Computed elastic constant C44 and volume per atom across crystals of four elements

The calculations used MACE-MPA-0+D3(BJ) in MACE and cover 9 crystals of four elements. For each, the table gives the elastic constant C44 and volume per atom.

| crystal | structure | C44 (GPa) | volume per atom (Å³) |
|---|---|---|---|
| MgZnCd2Te4 | P3m1 | 10 | 33.04 |
| BiSbTeSe2 | R3m | 19 | 29.08 |
| Ga4CdSb4S | R3m | 19 | 28.06 |
| CsCdP3O6 | R3 | 21 | 17.58 |
| BaCaSb4O12 | P-31m | 42 | 14.75 |
| MgZn4Cd3O8 | P3m1 | 21 | 13.66 |
| YGaCO | P6_3mc | 58 | 13.40 |
| Sr3ZrTi2O9 | P-3m1 | 109 | 12.82 |
| Mg2GeSnO6 | R3 | 103 | 10.47 |

- MgZnCd2Te4 shows the largest volume per atom, 33.04 Å³. At the other end, Mg2GeSnO6 has the smallest volume per atom, 10.47 Å³.
- There is a tendency for the volume per atom to be smaller where the elastic constant C44 is higher.
- BaCaSb4O12 and MgZn4Cd3O8 run against this tendency. BaCaSb4O12 has the higher elastic constant C44 of the two (42 GPa against 21 GPa), yet its volume per atom is larger (14.75 Å³ against 13.66 Å³).
- The 6 crystals that contain oxygen have a mean volume per atom of 13.78 Å³, compared with 30.06 Å³ for the others.